### Films that contain oxygen: ionisation energy, electron affinity and minimum direct gap

For 9 films that contain oxygen we ran PBE calculations in GPAW. The table shows the resulting ionisation energy, electron affinity and minimum direct gap. Structure relaxation was done beforehand, using LDA.

| crystal | crystal structure | film | ionisation energy (eV) | electron affinity (eV) | minimum direct gap (eV) |
|---|---|---|---|---|---|
| LiNb2HO6(0001) | – | 9 Å, H at the surface | 7.9 | 4.419 | 3.54 |
| GeO2(0001) | P3_121 | 5.6 Å | 8.0 | 5.705 | 2.34 |
| MgO(001) | rock salt | 12.5 Å | 5.2 | 1.399 | 3.75 |
| GaPO4(110) | C222_1 | 4.8 Å | 8.1 | 3.500 | 4.66 |
| Mg2ZnCdO4(11-20) | P3m1 | 4.9 Å | 5.6 | 3.713 | 1.87 |
| TiSnO4(100) | I-4m2 | 5.7 Å | 6.3 | 4.191 | 2.28 |
| LiNbO3(0001) | – | 9 Å, Li at the surface | 6.6 | 2.572 | 4.08 |
| Bi2TeO2(100) | I4/mmm | 7.9 Å | 4.1 | 3.466 | 1.14 |
| InCuO2(11-20) | P6_3/mmc | 4.9 Å | 4.4 | 4.088 | 0.29 |

Among these crystals, GaPO4(110) has the largest minimum direct gap (4.66 eV) and InCuO2(11-20) the smallest (0.29 eV). Crystals with a larger minimum direct gap tend to have a higher ionisation energy as well, though not in every case. Compare MgO(001) with GeO2(0001): MgO(001) has a larger minimum direct gap (3.75 eV versus 2.34 eV), and still its ionisation energy of 5.2 eV is lower than the 8.0 eV of GeO2(0001).